For 7 sheets that contain tellurium I calculated band gap, electron affinity and ionisation energy with r2SCAN+rVV10. The runs were done in VASP 6.6.1, and the results are in the table. Structures were not relaxed at this level but taken from a rev-vdW-DF2 relaxation.

| crystal | form | band gap (eV) | electron affinity (eV) | ionisation energy (eV) |
|---|---|---|---|---|
| PbBi2Te4 | parallel, Te over Bi | 0.994 | 4.315 | 5.3 |
| GeSnBi4Te8 | 2 layers | 0.753 | 4.303 | 5.1 |
| Sb4Te5Se | single layer | 0.798 | 4.293 | 5.1 |
| Sn2BiSb3Te8 | 2 layers | 0.501 | 4.278 | 4.8 |
| MoTe2 | 3 layers | 0.961 | 4.004 | 5.0 |
| WTe2 | single layer | 1.211 | 3.635 | 4.8 |
| Sn2TeSe | single layer | 0.864 | 3.393 | 4.3 |

I see no consistent connection between band gap and electron affinity in these data.